Crystals of space group P3m1: calculated mean nearest-neighbour distance and transverse speed of sound

Each row of the table below is one of 14 crystals of space group P3m1. The columns give the mean nearest-neighbour distance and transverse speed of sound, which we calculated with PET-OMat-S in UPET.

| crystal | mean nearest-neighbour distance (Å) | transverse speed of sound (km/s) |
|---|---|---|
| CrMoCN | 2.091 | 5.042 |
| In2Ni2Cu | 2.514 | 1.893 |
| Cu2RhIr | 2.605 | 2.625 |
| GaBPN | 1.788 | 5.119 |
| In2Cu2Bi | 2.773 | 1.105 |
| Co2NiRu | 2.486 | 3.189 |
| TiNbCrN3 | 2.101 | 4.296 |
| V2CoNi2Si4 | 2.347 | 3.021 |
| CoNiMo | 2.542 | 2.344 |
| AlIn2AsP2 | 2.519 | 2.725 |
| HfNbWC3 | 2.234 | 3.848 |
| GePb2C | 2.416 | 1.318 |
| In8P3N5 | 2.285 | 2.504 |
| Al4In2As3P3 | 2.470 | 3.013 |

- When we sorted the crystals by mean nearest-neighbour distance, the transverse speed of sound mostly went the other way: where the mean nearest-neighbour distance was larger, the transverse speed of sound was usually lower.
- The trend breaks for Cu2RhIr and GePb2C. Although the mean nearest-neighbour distance of Cu2RhIr is larger (2.605 Å, compared with 2.416 Å for GePb2C), the transverse speed of sound of Cu2RhIr is higher (2.625 km/s, compared with 1.318 km/s).
- The largest mean nearest-neighbour distance in the table belonged to In2Cu2Bi, with 2.773 Å, and the smallest to GaBPN, with 1.788 Å.